Computed values of Fermi velocity and density of states near the Fermi level for crystals of three elements

The table lists the Fermi velocity and density of states near the Fermi level of 12 crystals of three elements, calculated with PBE in Quantum ESPRESSO. Before these calculations, the structures were relaxed with PBEsol. The mean atomic mass requires no calculation of the crystal. It follows from the formula alone.

| crystal | mean Fermi velocity (×10⁵ m/s) | mean atomic mass (u) | DOS within 0.2 eV of the Fermi level (states/eV per atom) |
|---|---|---|---|
| Ge2SnAs (Pmm2) | 9.604 | 85 | 0.392 |
| TaSiGe (I4mm) | 7.681 | 94 | 0.276 |
| NbWMo2 (Heusler) | 7.279 | 117 | 0.480 |
| CoNiSn2 (P-3m1) | 5.657 | 89 | 0.605 |
| TiCrN2 (P4/mmm) | 5.340 | 32 | 0.352 |
| WMoC2 (Pmm2) | 5.042 | 76 | 0.184 |
| WSiC2 (P-4m2) | 4.035 | 59 | 0.681 |
| FeNiPt2 (P4/mmm) | 3.712 | 126 | 0.789 |
| BaLu2Hf (P-6m2) | 2.982 | 166 | 1.025 |
| Ni2NCl (P3m1) | 2.528 | 42 | 0.769 |
| ZnCo2Ni (P4/mmm) | 2.402 | 60 | 1.243 |
| Ni2BrN (P-4m2) | 2.278 | 53 | 0.726 |

A higher density of states near the Fermi level is, for the most part, accompanied by a lower Fermi velocity. Compare Ge2SnAs and WMoC2: the first has the higher density of states near the Fermi level, 0.392 states/eV per atom against 0.184 states/eV per atom, but its Fermi velocity is higher, 9.604 ×10⁵ m/s against 5.042 ×10⁵ m/s. The tendency also fails for BaLu2Hf and Ni2BrN. Of the two, BaLu2Hf has the higher density of states near the Fermi level, at 1.025 states/eV per atom against 0.726 states/eV per atom, while its Fermi velocity (2.982 ×10⁵ m/s) is higher than that of Ni2BrN (2.278 ×10⁵ m/s). Of the crystals in the table, ZnCo2Ni has the highest density of states near the Fermi level, 1.243 states/eV per atom, and WMoC2 the lowest density of states near the Fermi level, 0.184 states/eV per atom.